Calculated data: effective electron mass, mean nearest-neighbour distance and band gap of 7 crystals with the cubic perovskite structure that contain oxygen. Method: vdW-DF. Program: SIESTA 5.4.2.

| crystal | electron mass (mₑ) | mean nearest-neighbour distance (Å) | band gap (eV) |
|---|---|---|---|
| CaHfO3 | 0.537 | 2.240 | 3.67 |
| CaTiO3 | 0.589 | 2.122 | 1.85 |
| CaSnO3 | 0.152 | 2.236 | 0.62 |
| LaAlO3 | 0.741 | 2.085 | 3.62 |
| SrTiO3 | 0.612 | 2.153 | 1.79 |
| KTaO3 | 0.417 | 2.192 | 2.06 |
| ScAlO3 | 0.673 | 1.991 | 1.44 |

The largest mean nearest-neighbour distance is that of CaHfO3, at 2.240 Å. The smallest mean nearest-neighbour distance is that of ScAlO3, at 1.991 Å. Effective electron mass and mean nearest-neighbour distance tend to move in opposite directions. Where the effective electron mass is larger, the mean nearest-neighbour distance is mostly smaller. Compare CaHfO3 with CaSnO3. CaHfO3 has the larger effective electron mass (0.537 mₑ against 0.152 mₑ), but its mean nearest-neighbour distance is larger (2.240 Å against 2.236 Å).